This table collects calculated net spin moment per atom and Fermi velocity for 9 crystals of two elements, obtained with WC in PySCF 2.15.1. All crystal structures had previously been relaxed using PBEsol. The mean atomic mass is given by the composition and needs no calculation.

```
crystal  structure  net moment per atom (μB)  mean Fermi velocity (×10⁵ m/s)  mean atomic mass (u)
CePt     CsCl type                       0.0                           1.869                167.60
Ru3Si        Fm-3m                       0.4                           2.460                 82.82
NiO      rock salt                       0.9                           3.228                 37.35
FeO      rock salt                       2.0                           3.338                 35.92
HoN      rock salt                       2.0                           0.877                 89.47
FeCo          R-3m                       2.1                           3.028                 57.39
GdSb     rock salt                       3.5                           7.511                139.50
GdBi     rock salt                       3.5                           7.453                183.12
GdIn     CsCl type                       3.6                           4.348                136.03
```

The net spin moment per atom and the Fermi velocity tend to rise together across the table. An exception appears when HoN is compared with Ru3Si. With a net spin moment per atom of 2.0 μB against 0.4 μB, HoN has the larger net spin moment per atom, while its Fermi velocity (0.877 ×10⁵ m/s) is lower than that of Ru3Si (2.460 ×10⁵ m/s). Averaged over the 3 crystals that contain gadolinium, the Fermi velocity is 6.437 ×10⁵ m/s. The remaining crystals average 2.467 ×10⁵ m/s. The highest Fermi velocity in the table belongs to GdSb, at 7.511 ×10⁵ m/s, and the lowest to HoN, at 0.877 ×10⁵ m/s.